The table lists the Poisson's ratio, maximum zone-centre phonon frequency without LO shift, elastic constant C33 and transverse speed of sound of 16 crystals of space group P4/mmm, as calculated with PBEsol in the unnamed code.

| crystal | Poisson's ratio | max. phonon at Γ, no LO shift (cm⁻¹) | C33 (GPa) | transverse speed of sound (km/s) |
|---|---|---|---|---|
| HfVB2 | 0.2510 | 730 | 473 | 3.639 |
| TiVB2 | 0.2604 | 691 | 508 | 5.028 |
| YAlN2 | 0.2005 | 609 | 364 | 5.280 |
| Al5Co4Pt | 0.2630 | 412 | 274 | 3.735 |
| Al5RhW2 | 0.3079 | 372 | 270 | 2.987 |
| TaAl6W | 0.2416 | 370 | 288 | 3.560 |
| Al2RhRu | 0.2625 | 355 | 364 | 3.875 |
| Ta2Al5Rh | 0.2791 | 344 | 235 | 3.131 |
| Ti2InW | 0.2897 | 289 | 183 | 2.722 |
| ZnCdSn2O4 | 0.3724 | 274 | 191 | 2.199 |
| TaNb4Mo5 | 0.3313 | 260 | 412 | 2.924 |
| HfNbGe2 | 0.3263 | 256 | 338 | 2.407 |
| In2Rh | 0.3096 | 214 | 223 | 2.330 |
| In2Ir | 0.3170 | 203 | 224 | 2.007 |
| CoCuSn4 | 0.3262 | 187 | 142 | 2.072 |
| AuPdSn4 | 0.4517 | 154 | 107 | 0.966 |

When the crystals are compared by maximum zone-centre phonon frequency without LO shift, those with the higher values are mostly found to have a higher transverse speed of sound too. This does not hold for every pair. HfVB2 has a higher maximum zone-centre phonon frequency without LO shift than YAlN2 (730 cm⁻¹ against 609 cm⁻¹), but a lower transverse speed of sound (3.639 km/s against 5.280 km/s). Another exception is given by Al5RhW2 and Al2RhRu. The higher maximum zone-centre phonon frequency without LO shift is found for Al5RhW2 (372 cm⁻¹ against 355 cm⁻¹), but its transverse speed of sound of 2.987 km/s is lower than the 3.875 km/s of Al2RhRu. The highest maximum zone-centre phonon frequency without LO shift in the table is found for HfVB2 (730 cm⁻¹), the lowest for AuPdSn4 (154 cm⁻¹).